For 19 crystals of space group R-3m, mean nearest-neighbour distance and Fermi velocity as calculated with PBEsol using GPAW.

```
crystal  mean nearest-neighbour distance (Å)  mean Fermi velocity (×10⁵ m/s)
Ta2GeC                                2.3242                           5.733
HfTiC2                                2.2146                           5.741
TiNbC2                                2.1793                           6.216
HfMoC2                                2.2123                           5.115
ZnCdSe2                               2.6886                           4.324
CuRh                                  2.6041                           3.388
NbRu                                  2.7511                           4.336
Zr2C                                  2.2774                           3.960
NaTiSe2                               2.6706                           2.878
GeBiTe2                               3.0062                           9.844
AlRe3                                 2.6355                           4.670
Ba2P                                  3.1449                           2.873
NiCuTe2                               2.6226                           6.490
GaInAs2                               2.7048                           7.952
HgPbTe2                               3.0729                           6.974
CdCoO2                                2.1726                           1.033
SrCd                                  3.3462                           5.309
InNi                                  2.6457                           5.983
W3Mo                                  2.7246                           7.854
```

Mean nearest-neighbour distance shows no clear dependence on Fermi velocity among these crystals.